Below are formation energy, density and band gap of 12 crystals of space group Cm. We calculated them with VASP at the LDA level.

```
crystal       formation energy (eV/atom)  density (g/cm³)  band gap (eV)
Si2Ge2SnPb                          0.19             5.64           0.00
NiCuRh2                             0.08            11.32           0.00
Hg7Te5Se2                          -0.15             8.16           0.00
Ta2W2Mo2As5P                       -0.36            11.61           0.00
AlGa2InP4                          -0.39             4.01           1.19
Al2Ga3As4P                         -0.39             4.53           1.27
TaReWAsP2                          -0.39            12.80           0.00
Al2Ga3As3P2                        -0.41             4.30           1.29
Al2GaInSe6                         -0.60             4.45           1.24
Zn3SeS2                            -0.81             4.78           1.71
Al2Cd3SiO8                         -2.29             5.93           1.07
Mg2Ti3SnO10                        -3.10             4.26           2.89
```

On the whole, the band gap is smaller in crystals whose formation energy is higher. An example against the trend: Al2Ga3As4P has a formation energy of -0.39 eV/atom, Al2Cd3SiO8 one of -2.29 eV/atom. The band gap of Al2Ga3As4P is 1.27 eV, which is larger than 1.07 eV for Al2Cd3SiO8.

Band gaps calculated with LDA are usually smaller than measured ones.